## Computed lattice parameter c, mean nearest-neighbour distance and formation energy for crystals of space group R3c

The entries in the table are the lattice parameter c, mean nearest-neighbour distance and formation energy of 6 crystals of space group R3c, computed with PBE+D3(BJ) in VASP.

| crystal | c (Å) | mean nearest-neighbour distance (Å) | formation energy (eV/atom) |
|---|---|---|---|
| ZnSnS3 | 17.12 | 2.444 | -0.53 |
| AlGaS3 | 16.42 | 2.371 | -0.91 |
| GaBiO3 | 13.74 | 2.028 | -1.60 |
| ZnGeS3 | 16.55 | 2.343 | -0.40 |
| GaInS3 | 17.04 | 2.416 | -0.64 |
| AlBiO3 | 13.27 | 1.981 | -2.20 |

The highest formation energy in the table belongs to ZnGeS3 (-0.40 eV/atom), the lowest to AlBiO3 (-2.20 eV/atom). The lattice parameter c and the formation energy go roughly hand in hand: a larger lattice parameter c usually comes with a higher formation energy. ZnSnS3 and ZnGeS3 show that the rule can fail. The lattice parameter c is larger for ZnSnS3 (17.12 Å) than for ZnGeS3 (16.55 Å), whereas the formation energy is lower for ZnSnS3 (-0.53 eV/atom) than for ZnGeS3 (-0.40 eV/atom).